This brief covers 10 point defects in crystals that contain gold. The defect formation energy, density of states near the Fermi level and outward shift of the neighbours in the table come from my PBE calculations in VASP.

```
crystal   crystal structure                                                 defect  defect formation energy (eV)  DOS within 0.4 eV of the Fermi level (states/eV per atom)  mean outward shift of neighbours (Å)
AuSb2                  Pa-3                    Au-on-Sb antisite, cell of 24 atoms                         0.466                                                       0.45                                 −0.03
CuAu                 P4/mmm                           Au vacancy, cell of 31 atoms                         1.013                                                       0.30                                 −0.06
Au4PbBi               F-43m                           Pb vacancy, cell of 23 atoms                         0.871                                                       0.38                                 −0.06
NaAu2           cubic Laves                           Au vacancy, cell of 23 atoms                         0.376                                                       0.26                                 −0.04
LuAu              CsCl type                    Lu-on-Au antisite, cell of 32 atoms                         4.315                                                       0.62                                  0.14
Au3Pd            Cu3Au type                    Au-on-Pd antisite, cell of 32 atoms                        −0.159                                                       0.35                                  0.02
Cu3Au            Cu3Au type                           Au vacancy, cell of 31 atoms                         1.273                                                       0.30                                 −0.07
Zr4CoAu                I422                    Zr-on-Co antisite, cell of 24 atoms                         1.379                                                       1.30                                  0.13
Mg5Au                   R32  Mg vacancy (next to 2 Au and 10 Mg), cell of 23 atoms                         0.694                                                       0.37                                 −0.05
LaMgAlAu              F-43m                    La-on-Al antisite, cell of 32 atoms                         1.084                                                       0.51                                  0.15
```

I see a tendency for a larger outward shift of the neighbours to go with a higher density of states near the Fermi level. It is not without exceptions. I note an exception in the Au vacancy in NaAu2 and the Pb vacancy in Au4PbBi. The outward shift of the neighbours is −0.04 Å for the Au vacancy in NaAu2 and −0.06 Å for the Pb vacancy in Au4PbBi, and the density of states near the Fermi level is 0.26 states/eV per atom and 0.38 states/eV per atom, so the density of states near the Fermi level of the Au vacancy in NaAu2 is lower. The defects are neutral, and their energies are for atoms exchanged with the pure elements.